## Results for films that contain indium: surface energy and mean nearest-neighbour distance

This table collects calculated surface energy and mean nearest-neighbour distance for 17 films that contain indium, obtained with r2SCAN in the unnamed plane-wave code.

```
crystal            crystal structure    film  surface energy (J/m²)  mean nearest-neighbour distance (Å)
Al2GaInN4(100)                   I-4   9.0 Å                  2.852                                1.871
Y3In2N5(11-20)                  R-3m   6.9 Å                  2.007                                2.213
In2WO6(001)                 P4_2/mnm   4.8 Å                  1.613                                1.960
In2O3(010)                      Pbcn   8.3 Å                  1.572                                2.102
MgAlInO4(11-20)                  R3m   6.6 Å                  1.370                                1.901
InN(10-10)                  wurtzite   6.1 Å                  1.351                                2.070
GaInO3(0001)                     R-3   9.4 Å                  1.317                                1.980
Al2In2CoAu(11-20)               R-3m   4.2 Å                  1.047                                2.521
In2CS(11-20)                     R3m   7.7 Å                  0.883                                2.242
LaInO(100)                    P4/nmm   8.1 Å                  0.694                                2.537
Ga2In3As5(11-20)                 R3m   6.3 Å                  0.611                                2.517
Na2In3AgS6(010)                 C2/m  17.0 Å                  0.568                                2.586
In2AsP(110)                    I-42d   4.3 Å                  0.525                                2.522
GaInP2(11-20)                   R-3m   3.7 Å                  0.443                                2.360
In4CdSb4S(11-20)                 R3m   6.8 Å                  0.422                                2.724
ZnInAsTe(11-20)                  R3m   4.3 Å                  0.372                                2.494
GaInSb2(010)                      Cm  11.4 Å                  0.323                                2.887
```

- The highest surface energy in the table belongs to Al2GaInN4(100) (2.852 J/m²), the lowest to GaInSb2(010) (0.323 J/m²).
- Crystals with a higher surface energy mostly have a smaller mean nearest-neighbour distance, though not without exception.
- LaInO(100) has a higher surface energy than GaInP2(11-20) (0.694 J/m² against 0.443 J/m²), yet its mean nearest-neighbour distance is larger: 2.537 Å against 2.360 Å.
- For the 3 crystals that contain nitrogen, the mean surface energy comes to 2.070 J/m². The remaining crystals average 0.840 J/m².